# Films with (001) faces that contain silver: work function and mean nearest-neighbour distance

The following table brings together 6 films with (001) faces that contain silver, with work function and mean nearest-neighbour distance for each, as calculated with PBE in the program SIESTA.

| crystal | crystal structure | film | work function (eV) | mean nearest-neighbour distance (Å) |
|---|---|---|---|---|
| RbBaAg2O4(001) | – | 9 Å, Rb at the surface | 4.44 | 2.2028 |
| KBaAg2O4(001) | – | 9 Å, K at the surface | 4.78 | 2.2035 |
| Ag2Pt4Mo3(001) | – | 12 Å, Ag at the surface | 4.29 | 2.7252 |
| Al2CuAg2(001) | C2/m | 13.9 Å | 3.84 | 2.7262 |
| Li2Ag5(001) | C2/m | 8.6 Å | 2.57 | 2.7699 |
| Ag2Au3(001) | – | 7 Å, Ag at the surface | 3.94 | 2.8542 |

Li2Ag5(001) has the smallest work function in the table (2.57 eV), and KBaAg2O4(001) the largest (4.78 eV). Broadly speaking, a larger mean nearest-neighbour distance goes hand in hand with a smaller work function in this table. The comparison between KBaAg2O4(001) and RbBaAg2O4(001) breaks the pattern. The mean nearest-neighbour distance is 2.2035 Å for KBaAg2O4(001) and 2.2028 Å for RbBaAg2O4(001), but the work function of KBaAg2O4(001), 4.78 eV, is larger than the 4.44 eV found for RbBaAg2O4(001).